# Band gap and volume per atom for a set of crystals that contain selenium

We calculated the band gap and volume per atom of 9 crystals that contain selenium with GFN1-xTB. The runs were done in tblite. The table shows the results. The calculations do not give the mean atomic mass. The formula does.

```
crystal    structure  band gap (eV)  mean atomic mass (u)  volume per atom (Å³)
TlMo6Se8         R-3           0.00                    94                22.979
TiMo3Se8        Pmm2           0.00                    81                20.075
WMo3Se8        P-6m2           0.98                    92                19.744
NbMo3Se8       P-6m2           0.00                    84                19.379
W3MoSe8         Cmcm           1.28                   107                19.045
W2Se3S          P2/m           1.35                   106                18.355
W3MoSe5S3       P3m1           0.69                    95                18.273
WSeS            Imm2           1.54                    98                17.865
W4SeS7           R3m           1.72                    87                17.101
```

Crystals with a larger band gap mostly have a smaller volume per atom. Compare W3MoSe8 and W3MoSe5S3. W3MoSe8 has a larger band gap, 1.28 eV against 0.69 eV. Yet its volume per atom is larger, 19.045 Å³ against 18.273 Å³. The mean band gap is 1.26 eV for the crystals that contain tungsten. There are 6 of them. The mean for all other crystals is 0.00 eV.